Table of elastic constant C12, transverse speed of sound, elastic constant C44 and maximum zone-centre phonon frequency without LO shift for crystals of space group R3m

For 8 crystals of space group R3m, the table reports the elastic constant C12, transverse speed of sound, elastic constant C44 and maximum zone-centre phonon frequency without LO shift as calculated with Stillinger-Weber in LAMMPS 22 Jul 2025.

| crystal | C12 (GPa) | transverse speed of sound (km/s) | C44 (GPa) | max. phonon at Γ, no LO shift (cm⁻¹) |
|---|---|---|---|---|
| Cd5Hg2S7 | 38.7 | 2.5 | 32.86 | 380.12 |
| Cd5TeS4 | 35.3 | 2.6 | 32.24 | 372.02 |
| Cd4Te2SeS | 31.1 | 2.1 | 23.66 | 343.35 |
| ZnHg4S5 | 58.3 | 1.9 | 23.12 | 441.89 |
| ZnCd3Te3Se | 34.0 | 2.0 | 19.21 | 266.08 |
| ZnCd4Te5 | 32.6 | 1.8 | 17.21 | 260.04 |
| ZnHg7Te5Se3 | 36.5 | 1.4 | 14.36 | 265.78 |
| Hg5Te4S | 36.7 | 1.4 | 13.96 | 312.45 |

A mean transverse speed of sound of 2.2 km/s holds for the 5 crystals that contain cadmium, against 1.6 km/s for the rest. A higher transverse speed of sound generally goes along with a higher elastic constant C44 in this table, although the trend is not strict. One exception involves Cd5TeS4 and Cd5Hg2S7. The transverse speed of sound of Cd5TeS4 (2.6 km/s) exceeds that of Cd5Hg2S7 (2.5 km/s), while its elastic constant C44 (32.24 GPa) is lower than that of Cd5Hg2S7 (32.86 GPa).

The calculations leave open whether all of these crystals can be made, and some of them exist only on paper.